Crystals of space group I4/mmm: density and mean nearest-neighbour distance

For 8 crystals of space group I4/mmm, the table gives the density and mean nearest-neighbour distance as obtained from PBEsol calculations carried out with VASP 6.6.1. No calculation enters the mean atomic mass. It follows from the formula of each crystal.

```
crystal      density (g/cm³)  mean nearest-neighbour distance (Å)  mean atomic mass (u)
SnPb4Se2S3               7.6                                2.933                120.16
RuMo2                   11.0                                2.701                 97.66
Ba2Zn3As2O2              6.4                                2.436                 72.52
BaNb2PbO6                7.8                                2.194                 62.63
La2CoO4                  7.4                                2.122                 57.25
Rb3CrCl6                 2.6                                2.580                 52.11
Sr2CuCl2O2               4.7                                2.399                 48.81
NiRu2Si6                 5.6                                2.380                 47.70
```

The highest density in the table belongs to RuMo2 (11.0 g/cm³), the lowest to Rb3CrCl6 (2.6 g/cm³). There is a general tendency in the table for the density to be higher when the mean atomic mass is higher.

An exception is found in Rb3CrCl6 and NiRu2Si6, where the crystal with the higher mean atomic mass, Rb3CrCl6 (52.11 u against 47.70 u), has the lower density, 2.6 g/cm³ against 5.6 g/cm³. The lower density of Rb3CrCl6 compared with NiRu2Si6 may seem surprising, given that its atoms are heavier on average. The explanation lies entirely in the volume per atom, which is 32.77 Å³ for Rb3CrCl6 and only 14.18 Å³ for NiRu2Si6. Density is mean atomic mass over this volume, and here the difference in volume wins.